My calculations with r2SCAN (shifted to the evGW0@r2SCAN gap) in VASP gave the refractive index at 589 nm and median optical transition energy of the 10 crystals that contain oxygen shown in the table.

| crystal | refractive index at 589 nm | median optical transition energy (eV) |
|---|---|---|
| LaYAl2O6 (P-3m1) | 1.9 | 12.12 |
| LaYAl2O6 (P4/mmm) | 2.0 | 11.08 |
| Sr2ZrSnO6 (P4/mmm) | 1.9 | 11.05 |
| LaAlO3 (cubic perovskite) | 2.0 | 10.93 |
| Ba2HfTiO6 (P4/mmm) | 2.1 | 10.23 |
| LaAl2BiO6 (P-3m1) | 2.0 | 9.72 |
| BaO (NiAs type) | 2.0 | 9.34 |
| PbTiO3 (cubic perovskite) | 2.6 | 7.27 |
| ZrSnPb2O6 (P4/mmm) | 2.4 | 6.92 |
| ZrGe2SnO6 (P4/mmm) | 2.9 | 5.08 |

I found the highest median optical transition energy for LaYAl2O6 (P-3m1), at 12.12 eV, while the lowest belongs to ZrGe2SnO6, at 5.08 eV. Crystals with a higher median optical transition energy mostly have a lower refractive index at 589 nm, though this is a tendency and not a strict rule. I noticed at least one case that does not fit. With 10.23 eV, the median optical transition energy of Ba2HfTiO6 is higher than the 9.34 eV of BaO, but the refractive index at 589 nm of Ba2HfTiO6 is higher, at 2.1 against 2.0. The mean median optical transition energy is 10.96 eV among the 4 crystals that contain lanthanum and 8.31 eV among those that do not.